## Density of states near the Fermi level and energy above the bulk across sheets that contain phosphorus, computed values

This report covers 7 sheets that contain phosphorus. Their density of states near the Fermi level and energy above the bulk were obtained from rev-vdW-DF2 calculations carried out with Quantum ESPRESSO 7.5.

```
crystal,form,DOS within 0.2 eV of the Fermi level (states/eV per atom),energy above the bulk (J/m²)
MoPI,4 layers,0.376,1.008
FeCoPI,single layer,0.606,0.585
FeCoPBr,2 layers,0.684,0.511
AlCuPBr,2 layers,0.479,0.404
Ti2PTe2,2 layers,0.466,0.390
TaInPI,2 layers,0.572,0.342
Ni2P2Te3S3,single layer,0.404,0.338
```

In this table the energy above the bulk and the density of states near the Fermi level show no clear relation to each other. A similar energy above the bulk does not mean a similar density of states near the Fermi level. TaInPI and Ni2P2Te3S3 have 0.342 J/m² and 0.338 J/m² for the energy above the bulk, but 0.572 states/eV per atom and 0.404 states/eV per atom for the density of states near the Fermi level.